### Calculated ionisation energy, electron affinity and band gap of films with (11-20) faces

The table lists the ionisation energy, electron affinity and band gap of 11 films with (11-20) faces, calculated with LDA in SIESTA. Structures relaxed previously with r2SCAN were used for these calculations.

```
crystal           crystal structure              film  ionisation energy (eV)  electron affinity (eV)  band gap (eV)
LiTaO2(11-20)              P6_3/mmc             7.2 Å                     3.1                    2.89           0.22
GaAlAs2(11-20)                  R3m             6.0 Å                     5.3                    4.99           0.34
K2PtC2(11-20)                 P-3m1             7.6 Å                     2.7                    2.24           0.44
Na2PdC2(11-20)                P-3m1             6.7 Å                     4.0                    3.39           0.65
Zr2HfS6(11-20)                P-3m1             7.0 Å                     5.9                    4.85           1.01
SiGe(11-20)                wurtzite  11.9 Å, H-capped                     4.6                    3.38           1.18
YH2Cl(11-20)                 P6/mmm             7.6 Å                     5.3                    3.78           1.50
In2SbAs(11-20)                 P3m1             4.4 Å                     5.3                    3.70           1.59
ZnCdTe2(11-20)                 P3m1            11.0 Å                     5.5                    3.89           1.60
ScInO3(11-20)                   R3m             3.4 Å                     5.9                    3.76           2.09
Al3GaInP5(11-20)                R3m             3.9 Å                     5.9                    3.74           2.12
```

- For GaAlAs2(11-20), an electron affinity of 4.99 eV is obtained, the largest in the table. The smallest, 2.24 eV, is obtained for K2PtC2(11-20).
- A general tendency is seen: as the ionisation energy becomes higher, the electron affinity mostly becomes larger too.
- One departure from this is found for ScInO3(11-20) compared with GaAlAs2(11-20). The ionisation energy is higher for ScInO3(11-20) (5.9 eV against 5.3 eV), but the electron affinity is smaller (3.76 eV against 4.99 eV).